## Density and volume per atom for a set of crystals of two elements

Below, 7 crystals of two elements are compared by their density and volume per atom. Every entry is a calculated result, obtained with PBE in VASP.

\begin{tabular}{lrrr}
\hline
crystal & structure & density (g/cm³) & volume per atom (Å³) \\
\hline
SnP4 & I4/m & 3.9 & 20.48 \\
Ta5Si & P6/mmm & 14.6 & 17.70 \\
Al4Ag & Im-3m & 3.4 & 21.07 \\
Nb3C5 & P4/mmm & 6.2 & 11.38 \\
Be3Te & P6mm & 3.8 & 16.92 \\
Hf2H5 & P4/mmm & 11.3 & 7.63 \\
Rb3Zn2 & P6/mmm & 1.7 & 76.04 \\
\hline
\end{tabular}

The volume per atom ranges from 7.63 Å³ for Hf2H5 to 76.04 Å³ for Rb3Zn2. Where the volume per atom is larger, the density is mostly lower. The tendency does not hold for Ta5Si and Nb3C5: Ta5Si has the larger volume per atom, 17.70 Å³ against 11.38 Å³, but a higher density, 14.6 g/cm³ against 6.2 g/cm³. A larger volume per atom does not make Ta5Si less dense than Nb3C5. The atoms of Ta5Si are heavier on average, 155.5 u compared with 42.3 u. Because density is mean atomic mass over volume per atom, the heavier atoms lead to the higher density.